Crystals of three elements: calculated density and mean nearest-neighbour distance

This table holds calculated values, not measured ones: the density and mean nearest-neighbour distance of 11 crystals of three elements, obtained with Stillinger-Weber in LAMMPS. The mean atomic mass is given by the formula and does not depend on the calculations.

| crystal | structure | mean atomic mass (u) | density (g/cm³) | mean nearest-neighbour distance (Å) |
|---|---|---|---|---|
| Cd3Hg2Te5 | I-4m2 | 137.64 | 6.749 | 2.80 |
| Cd3HgTe4 | Pm | 131.03 | 6.416 | 2.80 |
| Hg4Te3S | Pmm2 | 152.15 | 8.085 | 2.67 |
| Cd4TeSe3 | Pmm2 | 101.77 | 5.796 | 2.64 |
| CdHg2Se3 | Imm2 | 125.08 | 7.420 | 2.63 |
| Zn4Te3Se | P-4m2 | 90.41 | 5.572 | 2.58 |
| Cd3SeS2 | Cm | 80.05 | 5.161 | 2.54 |
| ZnCd2Se3 | P3m1 | 87.85 | 5.634 | 2.53 |
| Cd2HgS3 | P3m1 | 86.93 | 5.790 | 2.53 |
| Zn4Te3S | Pmm2 | 84.55 | 5.373 | 2.50 |
| Zn5Te2Se3 | R3m | 81.90 | 5.418 | 2.50 |

Crystals with a larger mean nearest-neighbour distance mostly have a higher mean atomic mass as well. Compare Cd3SeS2 with Zn4Te3S. Although Cd3SeS2 has the larger mean nearest-neighbour distance, 2.54 Å against 2.50 Å, its mean atomic mass of 80.05 u is lower than that of Zn4Te3S, 84.55 u.